Here we give the Fermi velocity and density of states near the Fermi level of 8 crystals that contain mercury. The values come from revPBE calculations in Elk. We did not relax the structures again. They had been relaxed with PBEsol before. The calculations do not give the mean atomic mass. We obtain it from the formula.

| crystal | structure | mean atomic mass (u) | mean Fermi velocity (×10⁵ m/s) | DOS within 0.2 eV of the Fermi level (states/eV per atom) |
|---|---|---|---|---|
| AuHg | NiAs type | 199 | 11.66 | 0.238 |
| Ag3Hg | Cu3Au type | 131 | 13.29 | 0.255 |
| Mg3Hg | Cu3Au type | 68 | 10.53 | 0.387 |
| Li3Hg | Fm-3m | 55 | 8.00 | 0.410 |
| HgPd3 | Cu3Au type | 130 | 3.53 | 0.971 |
| HgRu2Si | P4/mmm | 108 | 3.17 | 1.065 |
| Ta3Hg | Cu3Au type | 186 | 3.92 | 1.173 |
| Ti3Hg | Cu3Au type | 86 | 2.22 | 1.230 |

Ag3Hg has the highest Fermi velocity in the table, 13.29 ×10⁵ m/s. Ti3Hg has the lowest, 2.22 ×10⁵ m/s. The density of states near the Fermi level and the Fermi velocity tend to move in opposite ways. A higher density of states near the Fermi level usually comes with a lower Fermi velocity. AuHg and Ag3Hg are a counterexample. With 0.255 states/eV per atom against 0.238 states/eV per atom, Ag3Hg has the higher density of states near the Fermi level. But its Fermi velocity is higher: 13.29 ×10⁵ m/s, against 11.66 ×10⁵ m/s for AuHg.